### Table of formation energy and band gap for crystals of space group R-3m

This table covers 9 crystals of space group R-3m. For each crystal it gives the formation energy and band gap. The values come from calculations with r2SCAN+D3(BJ), run in VASP 6.6.1.

```
crystal   formation energy (eV/atom)  band gap (eV)
K3Au3Sb2                       -0.53            1.2
In2S3                          -0.80            1.0
In2Se3                         -0.66            0.3
Bi8Se9                         -0.38            0.0
Sb8Se9                         -0.24            0.0
Ga2TeSe2                       -0.41            0.0
Ga2GeTe4                       -0.06            0.0
Sc2GeTe4                       -0.36            0.0
In2Te3                         -0.37            0.0
```

The highest formation energy belongs to Ga2GeTe4. The lowest formation energy belongs to In2S3. Crystals with a higher formation energy mostly have a smaller band gap. K3Au3Sb2 and In2S3 form an exception. K3Au3Sb2 has the higher formation energy of the two, with -0.53 eV/atom against -0.80 eV/atom. Its band gap, however, is larger, with 1.2 eV against 1.0 eV.